# Calculated maximum gap near the Fermi level, defect formation energy and maximum shift of a host atom for point defects in crystals that contain oxygen

Here we look at 17 point defects in crystals that contain oxygen. For each one the table gives maximum gap near the Fermi level, defect formation energy and maximum shift of a host atom, calculated with LDA using VASP.

| crystal | crystal structure | defect | max. gap near the Fermi level (eV) | defect formation energy (eV) | max. shift of a host atom (Å) |
|---|---|---|---|---|---|
| SiO2 | C222_1 | F interstitial, cell of 37 atoms | 5.2 | -0.020 | 0.586 |
| ZnAl2O4 | spinel | Al-on-Zn antisite, cell of 28 atoms | 4.2 | -0.241 | 0.118 |
| SiGeN2O | Cc | Ge-on-Si antisite, cell of 30 atoms | 3.8 | 2.891 | 0.181 |
| LaYO3 | P2_1/m | O vacancy (next to 3 La and 1 Y), cell of 29 atoms | 3.1 | 7.241 | 0.108 |
| Ba2CaWO6 | I4/m | Li interstitial, cell of 31 atoms | 3.0 | 0.751 | 0.367 |
| MgZnO2 | R-3m | Li interstitial, −1.6% biaxial strain in the (0001) plane, cell of 29 atoms | 2.8 | 2.755 | 0.325 |
| Al2GaInO6 | Cm | In-on-Al antisite (site 2 of 2), cell of 30 atoms | 2.6 | 4.332 | 0.317 |
| KLaTi2O6 | P4/mmm | O vacancy (site 2 of 3), cell of 39 atoms | 2.2 | 6.269 | 0.232 |
| HfGeSn2O8 | Cmm2 | O vacancy (site 1 of 4), cell of 23 atoms | 2.1 | 4.554 | 0.608 |
| ZrHfO4 | I4_1/a | Hf interstitial, cell of 25 atoms | 1.6 | 2.635 | 0.252 |
| NaIO4 | I4_1/a | Na vacancy, cell of 23 atoms | 1.6 | 6.250 | 0.063 |
| InGaZnO4 | R3m | Ga-on-Zn antisite, cell of 28 atoms | 1.4 | -0.233 | 0.096 |
| Li2MnO3 | C2/m | Li vacancy (site 1 of 3), cell of 35 atoms | 1.3 | 4.267 | 0.074 |
| ZrPbBi2O6 | R3 | Bi vacancy (site 1 of 2), cell of 29 atoms | 1.1 | 3.524 | 0.602 |
| WO3 | P-42_1m | W vacancy, cell of 31 atoms | 1.0 | 3.436 | 2.333 |
| MgZn2CdO4 | P3m1 | H interstitial, cell of 33 atoms | 0.5 | -0.070 | 0.433 |
| AgTcO4 | I4_1/a | Ag-on-Tc antisite, cell of 24 atoms | 0.4 | 10.023 | 0.593 |

The defect formation energy does not follow the maximum gap near the Fermi level in any obvious way. Neither one rises or falls with the other across the table. The highest defect formation energy in this set belongs to the Ag-on-Tc antisite in AgTcO4, and the lowest defect formation energy belongs to the Al-on-Zn antisite in ZnAl2O4. Their values are 10.023 eV and -0.241 eV. It helps to look at a subset. Among the crystals, 4 contain zinc. Their mean defect formation energy is 0.553 eV, against 4.319 eV for the remaining ones.